How crystals that contain oxygen compare in maximum zone-centre phonon frequency without LO shift, bulk modulus and shear modulus

Here are 6 crystals that contain oxygen with their maximum zone-centre phonon frequency without LO shift, bulk modulus and shear modulus. Every value comes from a SevenNet-0 calculation run in SevenNet 0.13.0.

```
crystal    structure  max. phonon at Γ, no LO shift (cm⁻¹)  bulk modulus (GPa)  shear modulus (GPa)
TiIr2RuO8       Cmm2                                   669              237.13                65.23
LuScTa2O8       Imm2                                   787              183.66                78.05
YAl2GaO6          R3                                   689              175.91                78.56
Sr2TiCrO6     P4/mmm                                   523              150.40                65.32
Mg4Cd3O7        Imm2                                   546              103.50                33.11
Ba3SeO2        P-3m1                                   308               54.61                22.88
```

The bulk modulus generally follows the maximum zone-centre phonon frequency without LO shift. Crystals with a higher maximum zone-centre phonon frequency without LO shift mostly show a higher bulk modulus, even if not all of them do. The trend does not hold for LuScTa2O8 and TiIr2RuO8. With 787 cm⁻¹ against 669 cm⁻¹, LuScTa2O8 is the one whose maximum zone-centre phonon frequency without LO shift is higher, but its bulk modulus is lower (183.66 GPa against 237.13 GPa). Of all the crystals here, TiIr2RuO8 has the highest bulk modulus (237.13 GPa) and Ba3SeO2 the lowest (54.61 GPa).